This table collects calculated refractive indices at 589 nm with excitons for 9 crystals that contain tin. The calculations were carried out in VASP 6.6.1 with G0W0+BSE. The geometries come from an earlier relaxation with HSE06. The column for mean atomic mass follows from the formula alone and did not need any calculation.

```
crystal                    refractive index at 589 nm, with excitons  mean atomic mass (u)
BaSrSnO4 (Cmc2_1)                                              1.959                  58.2
ZrSiGeSnO8 (I-4m2)                                             1.968                  36.6
SnO2 (rutile)                                                  2.051                  50.2
BaSnO3 (cubic perovskite)                                      2.093                  60.8
Ca2SnO4 (I4/mmm)                                               1.929                  37.6
SiGeSn2O8 (I-4m2)                                              1.945                  38.8
Li8SiSnO8 (Amm2)                                               1.698                  18.4
Ba2TiSnO6 (Fm-3m)                                              2.293                  53.7
SrSnO3 (Pnma)                                                  2.014                  50.9
```

Looking at the refractive index at 589 nm with excitons, the two ends of the range are Ba2TiSnO6 at 2.293 and Li8SiSnO8 at 1.698. On the whole, crystals with a higher mean atomic mass also have a higher refractive index at 589 nm with excitons, although the pattern is not perfect. BaSrSnO4 and SnO2 are a case where the tendency fails, since BaSrSnO4 has the higher mean atomic mass (58.2 u compared with 50.2 u) but a refractive index at 589 nm with excitons that is lower (1.959 compared with 2.051). Taking the 3 crystals that contain silicon on their own gives a mean refractive index at 589 nm with excitons of 1.870, while the rest of the table averages 2.057.